**Volume per atom and net spin moment per atom across a set of crystals of the CsCl type**

The table below lists the calculated volume per atom and net spin moment per atom of 10 crystals of the CsCl type, obtained with PBE in SIESTA 5.4.2. The mean atomic mass in the table requires no calculation, since it follows from the formula.

| crystal | mean atomic mass (u) | volume per atom (Å³) | net moment per atom (μB) |
|---|---|---|---|
| MnCd | 83.67 | 17.73 | 0.000 |
| MnAg | 81.40 | 16.74 | 2.080 |
| MnAu | 125.95 | 16.42 | 0.000 |
| MnGa | 62.33 | 14.64 | 0.000 |
| NiPd | 82.56 | 13.36 | 0.529 |
| TiCo | 53.40 | 13.26 | 0.416 |
| FeRu | 78.46 | 13.07 | 1.614 |
| MnAl | 40.96 | 12.88 | 0.963 |
| CoGe | 65.78 | 12.67 | 0.424 |
| FeCo | 57.39 | 11.62 | 2.292 |

Of all entries, MnCd shows the largest volume per atom, 17.73 Å³, and FeCo the smallest, 11.62 Å³. The volume per atom and the mean atomic mass tend to rise together, with a larger volume per atom generally accompanied by a higher mean atomic mass. Still, there are departures from the trend, such as TiCo and CoGe. Here TiCo has the larger volume per atom, at 13.26 Å³ against 12.67 Å³, while its mean atomic mass is lower, at 53.40 u against 65.78 u. Of the crystals in the table, 5 contain manganese. Their mean volume per atom is 15.68 Å³, against 12.80 Å³ for the others.